Computed Young's modulus, minimum optical phonon frequency, mean nearest-neighbour distance and elastic constant C13 for a set of crystals of space group P3m1

For 15 crystals of space group P3m1 I computed the Young's modulus, minimum optical phonon frequency, mean nearest-neighbour distance and elastic constant C13 with SevenNet-l3i5 in SevenNet. The table gives the results.

| crystal | Young's modulus (GPa) | min. optical phonon at Γ (cm⁻¹) | mean nearest-neighbour distance (Å) | C13 (GPa) |
|---|---|---|---|---|
| TiNbCo8W2 | 206.63 | 36 | 2.4521 | 171.3 |
| In2SbP | 48.65 | 48 | 2.6677 | 27.6 |
| Al2In4As3N3 | 47.85 | 29 | 2.3113 | 62.7 |
| InCuSn | 15.13 | 52 | 2.7613 | 52.6 |
| CdSnN2 | 95.10 | 67 | 2.1197 | 76.7 |
| AlGa4InAs6 | 70.78 | 33 | 2.5129 | 32.5 |
| ZnHgSe2 | 42.64 | 34 | 2.5568 | 32.3 |
| TaMoAsC | 202.42 | 94 | 2.3061 | 137.0 |
| Cd6TeS5 | 40.10 | 21 | 2.5852 | 35.7 |
| Zn5Cd3S8 | 55.89 | 23 | 2.4129 | 42.1 |
| Ni2AgSn2 | 76.41 | 78 | 2.6056 | 70.8 |
| TaNbC | 237.91 | 148 | 2.2019 | 176.1 |
| NbCrSi3C5 | 188.42 | 67 | 1.9185 | 117.0 |
| NiAuSn2 | 60.18 | 30 | 2.6441 | 73.8 |
| YAlO3 | 104.72 | 131 | 1.9717 | 49.6 |

At the top of the range in minimum optical phonon frequency is TaNbC with 148 cm⁻¹, at the bottom Cd6TeS5 with 21 cm⁻¹. In general, where the minimum optical phonon frequency is higher, the Young's modulus tends to be higher too. Compared with Zn5Cd3S8, InCuSn has a higher minimum optical phonon frequency (52 cm⁻¹ against 23 cm⁻¹) and still a Young's modulus that is lower (15.13 GPa against 55.89 GPa). I also see the tendency broken for Ni2AgSn2 against TiNbCo8W2. With 78 cm⁻¹, Ni2AgSn2 has a higher minimum optical phonon frequency than TiNbCo8W2 (36 cm⁻¹), while its Young's modulus (76.41 GPa) is lower than that of TiNbCo8W2 (206.63 GPa).